Lutetium-doped crystals: gap between filled and empty levels and maximum atomic spin moment

The table below lists the gap between filled and empty levels and maximum atomic spin moment of 7 lutetium-doped crystals, calculated with HSE06 in VASP. All structures used here had first been relaxed with r2SCAN.

```
crystal	crystal structure	defect	gap between filled and empty levels (eV)	max. spin moment of an atom (μB)
ZrO2	P4_2/nmc	Lu-doped, cell of 24 atoms	0.0	0.07
SrTiO3	I4/mcm	Lu-doped, cell of 40 atoms	0.0	0.09
WO3	P4/nmm	Lu-doped, cell of 32 atoms	0.0	1.20
Sr3V2O8	R-3m	Lu-doped, cell of 26 atoms	0.0	0.96
HfNb3O6	R-3	Lu-doped, cell of 40 atoms	0.4	0.21
SrWO4	I4_1/a	Lu-doped, cell of 24 atoms	1.0	0.68
LiNbO3	R3c	Lu-doped, cell of 40 atoms	1.9	0.71
```

The maximum atomic spin moment does not follow the gap between filled and empty levels in any clear way here. At 1.20 μB, the maximum atomic spin moment of Lu-doped WO3 is the largest listed here. The smallest value, 0.07 μB, is that of Lu-doped ZrO2.